Below are 10 films with (001) faces that contain iron with their surface energy and mean nearest-neighbour distance. The values come from calculations with PET-OMat-S, run in UPET.

```
crystal       crystal structure    film  surface energy (J/m²)  mean nearest-neighbour distance (Å)
FeTe2(001)                 Pnnm  11.5 Å                  0.772                               2.5019
Fe2Ni3(001)                Immm  12.6 Å                  2.453                               2.4620
Fe4Ni(001)               I4/mmm  21.3 Å                  2.555                               2.4555
Fe(001)                     bcc  21.3 Å                  2.666                               2.4540
FeSb2(001)                 Pnnm   4.7 Å                  0.781                               2.4464
CrFe2(001)                 Fmmm  17.8 Å                  2.552                               2.4352
Fe2Co3(001)              I4/mmm  14.2 Å                  2.552                               2.4144
FeGe(001)                 P2_13   4.7 Å                  1.027                               2.4139
FeMoSi2(001)               P2_1  14.0 Å                  2.374                               2.3576
FeNiSi2(001)               P2_1  13.4 Å                  2.425                               2.2918
```

FeTe2(001) has the largest mean nearest-neighbour distance in the table, 2.5019 Å. FeNiSi2(001) has the smallest mean nearest-neighbour distance, 2.2918 Å. Knowing the mean nearest-neighbour distance of a crystal here says little about its surface energy. Compare Fe(001) and FeSb2(001). Their mean nearest-neighbour distance is almost equal (2.4540 Å and 2.4464 Å), but their surface energy is not (2.666 J/m² and 0.781 J/m²).